**Calculated density and density of states near the Fermi level for crystals that contain zinc**

The density and density of states near the Fermi level of 11 crystals that contain zinc, calculated at the PBE level with VASP 6.6.1, are listed in the table.

```
crystal            density (g/cm³)  DOS within 0.2 eV of the Fermi level (states/eV per atom)
Zn4GaAuOs2 (R-3m)            12.84                                                       0.37
LaZn2Si2 (Imm2)               5.70                                                       0.28
Zn2NiPd (Pmmm)                9.23                                                       0.28
Zn3Ni3Sn2 (Pmm2)              8.36                                                       0.45
Zr6ZnNi (Pm-3)                6.89                                                       1.33
CaZn5 (P6/mmm)                5.69                                                       0.36
Zn2SnPb (Pm)                  8.20                                                       0.40
Zn4C3 (R-3m)                  5.59                                                       0.62
Zn2Cu3 (R-3m)                 8.20                                                       0.26
ZnPtSn2 (P-3m1)               9.47                                                       0.41
Mn2ZnPt (P4mm)               10.86                                                       0.61
```

Among the crystals listed, Zn4GaAuOs2 exhibits the highest density, at 12.84 g/cm³, while Zn4C3 exhibits the lowest, at 5.59 g/cm³. The densities are not ordered in any evident manner by the densities of states near the Fermi level. Similar densities of states near the Fermi level are obtained for Zn4C3 and Mn2ZnPt (0.62 states/eV per atom against 0.61 states/eV per atom), whereas their densities are clearly distinct (5.59 g/cm³ against 10.86 g/cm³).